The table lists 8 point defects in crystals that contain zinc with their substitution energy and change in volume per atom, calculated with PET-OMAD-S in UPET.

| crystal | crystal structure | defect | substitution energy (eV) | change in volume (%) |
|---|---|---|---|---|
| NbZn3 | Cu3Au type | Al-doped, cell of 32 atoms | -0.55 | 0.2 |
| Zn3SeS2 | Imm2 | Cd-doped, cell of 30 atoms | 0.45 | 1.6 |
| Cu2ZnSnS4 | I-4 | Cd-doped, cell of 32 atoms | 0.49 | 1.6 |
| ZnTe | wurtzite | Hg-doped, cell of 36 atoms | 0.62 | 1.2 |
| ZnCu | CsCl type | Hf-doped, cell of 32 atoms | 0.64 | 2.6 |
| ZnCu2SiSe4 | I-4 | In-doped, cell of 32 atoms | 0.90 | 2.0 |
| MgZn2 | P6_3/mmc | Pb-doped, cell of 36 atoms | 0.90 | 2.1 |
| MgZn2Te3 | P3m1 | As-doped, cell of 24 atoms | 1.06 | -1.8 |

- Among these crystals, As-doped MgZn2Te3 has the smallest change in volume per atom, -1.8 %, while that of Hf-doped ZnCu is largest, 2.6 %.
- The substitution energy and the change in volume per atom vary here without a clear connection.
- Averaged over the 3 crystals that contain copper, the change in volume per atom is 2.1 %. For the remaining crystals the mean is 0.7 %.

Only neutral defects appear, and their energies are taken relative to the pure elements.